# Films that contain strontium and their calculated band gap, electron affinity and ionisation energy

For this numerical experiment the band gap, electron affinity and ionisation energy of 11 films that contain strontium were calculated with PBEsol, using SIESTA 5.4.2, and the results are collected in the following table. As a preliminary step, the crystal structures had been relaxed with PBE, and these structures were then used unchanged.

| crystal | crystal structure | film | band gap (eV) | electron affinity (eV) | ionisation energy (eV) |
|---|---|---|---|---|---|
| Sr2ZnWO6(010) | P2_1/c | 8.5 Å | 2.1 | 3.28 | 5.428 |
| SrMg2N2(11-20) | P-3m1 | 7.3 Å | 0.7 | 2.21 | 2.873 |
| SrHfO3(100) | I4/mcm | 11.6 Å | 3.9 | 1.87 | 5.758 |
| Sr2ZrTiO6(100) | I4/m | 5.7 Å | 3.5 | 1.57 | 5.055 |
| SrPbS2(001) | – | 12 Å, Pb at the surface | 1.4 | 3.32 | 4.731 |
| Sr4Bi2O(100) | I4/mmm | 10.1 Å | 0.4 | 1.85 | 2.242 |
| SrCaTi2O6(100) | I-42m | 8.2 Å | 2.4 | 3.50 | 5.881 |
| SrCa2MgPb2(100) | Pmn2_1 | 5.1 Å | 0.3 | 1.37 | 1.710 |
| SrCd2Sb2(11-20) | P-3m1 | 4.8 Å | 1.4 | 2.97 | 4.413 |
| SrS(001) | – | 12 Å, Sr at the surface | 2.5 | 1.61 | 4.156 |
| SrMgS2(001) | – | 12 Å, Mg at the surface | 1.8 | 4.06 | 5.825 |

As a rule, though not without exceptions, the crystals with a larger electron affinity are also those with a higher ionisation energy. One pair that departs from this trend is SrMg2N2(11-20) and Sr2ZrTiO6(100). Although the electron affinity of SrMg2N2(11-20) is larger (2.21 eV compared with 1.57 eV), its ionisation energy of 2.873 eV is lower than the 5.055 eV found for Sr2ZrTiO6(100). Although the electron affinity is almost identical for SrHfO3(100) (1.87 eV) and Sr4Bi2O(100) (1.85 eV), their ionisation energy differs markedly, at 5.758 eV against 2.242 eV. The electron affinity of SrMgS2(001), 4.06 eV, is the largest in the set, whereas that of SrCa2MgPb2(100), 1.37 eV, is the smallest.